# Computed formation energy, band gap and mean nearest-neighbour distance for crystals that contain chlorine

Calculations with rev-vdW-DF2, run in Quantum ESPRESSO, supply the formation energy, band gap and mean nearest-neighbour distance of the 16 crystals that contain chlorine in the table.

```
crystal,structure,formation energy (eV/atom),band gap (eV),mean nearest-neighbour distance (Å)
PbCSNCl,P2_1/m,-0.39,2.763,1.934
GaCCl,P-3m1,-0.18,0.000,2.015
CdSiCl6,R3,-1.18,3.457,2.292
PdCl2,C2/c,-0.57,0.652,2.326
ScCl3,R-3,-2.33,3.596,2.490
InAuBrCl,Amm2,-0.53,0.000,2.512
AlAuAsCl,P3m1,-0.12,0.000,2.516
Hg3Bi2S2Cl8,C2/m,-0.85,2.838,2.609
ScTaP2Cl2,P-6m2,-0.53,0.000,2.611
AlPd3Pb2Cl2,Imm2,-0.38,0.000,2.636
W4PCl,P4mm,0.05,0.000,2.667
CdSnCl4,C2/m,-1.17,2.804,2.697
CaCl2,R-3m,-2.61,5.098,2.746
TaBiP2Cl2,P-6m2,0.01,0.000,2.786
SnPbCl4,C2/m,-1.21,2.434,2.897
SnPbCl4,R-3m,-1.20,2.268,2.906
```

The 3 crystals that contain phosphorus have a mean band gap of 0.000 eV, the others one of 1.993 eV. On the whole, the formation energy falls as the band gap rises: where the band gap is larger, the formation energy is mostly lower. One exception involves PbCSNCl and PdCl2. Although PbCSNCl has the larger band gap, with 2.763 eV against 0.652 eV, its formation energy of -0.39 eV/atom is higher than that of PdCl2, -0.57 eV/atom.